Distance to the site's neighbours, substitution energy and change in volume per atom for a set of point defects in crystals that contain silver

Given: the distance to the site's neighbours, substitution energy and change in volume per atom of 13 point defects in crystals that contain silver, as calculated with PET-OMAD-S in UPET 0.3.1.

| crystal | crystal structure | defect | mean distance to neighbours (Å) | substitution energy (eV) | change in volume (%) |
|---|---|---|---|---|---|
| K2AgBiSb2 | P-4m2 | Hf-doped, cell of 24 atoms | 2.81 | -1.54 | -2.49 |
| ZrCu4Ag | F-43m | W-doped, cell of 24 atoms | 2.83 | 3.19 | -1.84 |
| AgAu2Sn | P-6m2 | Al-doped, cell of 32 atoms | 2.64 | -0.19 | -1.38 |
| CaGaAgSb2 | P3m1 | In-doped, cell of 30 atoms | 3.49 | 2.17 | -0.35 |
| CuAg5Sn2 | Pm | In-doped, cell of 32 atoms | 2.90 | -0.07 | -0.30 |
| In3Ni5AgAu7 | Amm2 | As-doped, cell of 32 atoms | 2.84 | 1.03 | -0.24 |
| AlCu3Ag3Sn | Pm | Pd-doped, cell of 32 atoms | 2.81 | -0.94 | 0.40 |
| BeAg2SiS4 | I-4 | Ge-doped, cell of 40 atoms | 2.24 | 0.94 | 0.66 |
| Ag3Sb | Pmm2 | Cd-doped, cell of 32 atoms | 3.03 | -0.09 | 0.94 |
| Ag2GeS3 | Cmc2_1 | Br-doped, cell of 48 atoms | 2.41 | 0.15 | 1.24 |
| NiCuAgSn | F-43m | Bi-doped, cell of 32 atoms | 2.74 | 0.94 | 1.24 |
| ZnAg2SiO4 | Pc | Ge-doped, cell of 32 atoms | 1.77 | 3.35 | 1.39 |
| LiGaAg2 | Heusler | Hg-doped, cell of 32 atoms | 2.82 | 0.31 | 1.59 |

In this table, substitution energy and change in volume per atom show no clear relation. Of these, Ge-doped ZnAg2SiO4 has the highest substitution energy (3.35 eV) and Hf-doped K2AgBiSb2 the lowest substitution energy (-1.54 eV).

Each defect is neutral, and its energy is taken for atoms exchanged with the pure elements.